The calculations used r2SCAN+rVV10 as implemented in VASP. They were carried out for 10 crystals that contain oxygen. The table gives the resulting maximum atomic spin moments. Structures were not relaxed in this step. They had been relaxed beforehand with r2SCAN. Unlike the other columns, the mean atomic mass is fixed by the formula.

```
crystal           mean atomic mass (u)  max. spin moment of an atom (μB)
VO2 (P4_2/mnm)                    27.6                             1.117
MnO2 (P4_2nm)                     29.0                             2.694
Cu2SiO4 (I-42m)                   31.3                             0.689
RbV2O5 (Pmmn)                     33.4                             0.587
MnGeO3 (R-3)                      35.1                             4.505
CaRuO3 (Pnma)                     37.8                             1.477
HfTi2NbO8 (Imm2)                  41.3                             0.353
VCdO3 (Cmcm)                      42.3                             1.015
Sc2TiBiO6 (R3)                    44.3                             0.362
Mo3PbO8 (Immm)                    51.9                             1.532
```

MnGeO3 has the largest maximum atomic spin moment of the table, 4.505 μB. HfTi2NbO8 has the smallest, 0.353 μB. The mean atomic masses and the maximum atomic spin moments of these crystals appear unrelated.